Shear modulus and bulk modulus computed for crystals of space group P1 that contain phosphorus

The shear modulus and bulk modulus of 6 crystals of space group P1 that contain phosphorus are given in the table. All of them were obtained from calculations with PET-OMAD-S in UPET.

| crystal | shear modulus (GPa) | bulk modulus (GPa) |
|---|---|---|
| B3P2C6N | 281 | 283.5 |
| Na6AsPSe4S4 | 9 | 23.6 |
| B3PC6N2 | 331 | 322.7 |
| AlIn4SbAs3P | 26 | 55.2 |
| Nb8As5P3 | 82 | 164.7 |
| In4B2As3P3 | 40 | 75.8 |

Sorted by bulk modulus, the list is in exactly the order you get when sorting by shear modulus. The shear modulus is highest for B3PC6N2 (331 GPa) and lowest for Na6AsPSe4S4 (9 GPa).